This table gives maximum atomic spin moment and formation energy for 8 crystals that contain gallium. The values are not measured. They were calculated with PBE+U, using VASP 6.6.1.

```
crystal             max. spin moment of an atom (μB)  formation energy (eV/atom)
Sr2MnGaO5 (Ima2)                                 3.9                      −2.674
GdGa8Fe4 (I4/mmm)                                7.0                      −0.273
Gd2Ga7Fe (P4mm)                                  6.9                      −0.370
CsMnGaO4 (Imm2)                                  3.1                      −1.907
Gd2Ga9Ru5 (I4/mmm)                               6.9                      −0.475
RbGaFeF6 (Imma)                                  3.8                      −2.909
GdGa9Co2 (P6/mmm)                                7.0                      −0.268
LiCr2Ga3O8 (R3m)                                 3.0                      −2.213
```

The table shows a tendency for the formation energy to increase with the maximum atomic spin moment. Some crystals do not fit this tendency. Sr2MnGaO5 and CsMnGaO4 do not follow this tendency. Sr2MnGaO5 has the larger maximum atomic spin moment (3.9 μB against 3.1 μB), but its formation energy is lower (−2.674 eV/atom against −1.907 eV/atom). Likewise, RbGaFeF6 does not follow the tendency when set against LiCr2Ga3O8. With 3.8 μB, RbGaFeF6 has the larger maximum atomic spin moment, while LiCr2Ga3O8 has 3.0 μB. The formation energy of RbGaFeF6, however, is lower: −2.909 eV/atom, where LiCr2Ga3O8 has −2.213 eV/atom. Of all crystals in the table, GdGa9Co2 has the highest formation energy and RbGaFeF6 the lowest. If we take the 4 crystals that contain gadolinium, their average formation energy is −0.347 eV/atom. The remaining crystals average −2.426 eV/atom.